Survey of maximum atomic spin moment and mean nearest-neighbour distance across films with (0001) faces

For 17 films with (0001) faces, the maximum atomic spin moment and mean nearest-neighbour distance were calculated with PBE using the unnamed code, and the results are collected in the table below.

```
crystal        crystal structure                     film  max. spin moment of an atom (μB)  mean nearest-neighbour distance (Å)
Co3W(0001)              P6_3/mmc                    6.1 Å                               0.8                                2.481
Co(0001)                     hcp                   18.1 Å                               1.8                                2.448
Fe2O3(0001)                 R-3c                    8.9 Å                               3.3                                1.873
CuPdRh(0001)                   –  14 Å, Cu at the surface                               0.5                                2.649
Fe2Co5(0001)                   –  14 Å, Fe at the surface                               2.5                                2.472
MgCuO3(0001)                 R-3                   18.2 Å                               0.6                                1.943
Co5Ag2(0001)                   –  14 Å, Ag at the surface                               1.7                                2.455
Nd(0001)                P6_3/mmc                    8.9 Å                               3.9                                3.665
Al3Co2(0001)                   –  12 Å, Co at the surface                               1.3                                2.491
Co3Mo(0001)             P6_3/mmc                    4.1 Å                               0.9                                2.403
NiPdRh(0001)                   –  14 Å, Ni at the surface                               0.9                                2.611
Fe3Co2(0001)                   –   8 Å, Co at the surface                               2.7                                2.366
Co5Ni2(0001)                   –  14 Å, Ni at the surface                               1.7                                2.464
TiNiO3(0001)                 R-3                    9.2 Å                               1.5                                1.871
PdPtRh(0001)                   –  14 Å, Pt at the surface                               0.1                                2.737
Fe3CoNi(0001)                  –   8 Å, Ni at the surface                               2.8                                2.384
Ni2O3(0001)                 R-3c                    6.6 Å                               1.1                                1.857
```

Of the crystals listed, Nd(0001) has the largest maximum atomic spin moment, at 3.9 μB, and PdPtRh(0001) the smallest maximum atomic spin moment, at 0.1 μB. In this table the maximum atomic spin moment and the mean nearest-neighbour distance vary without any obvious connection to one another. A mean maximum atomic spin moment of 2.8 μB is found for the 4 crystals that contain iron, and one of 1.3 μB for those that do not.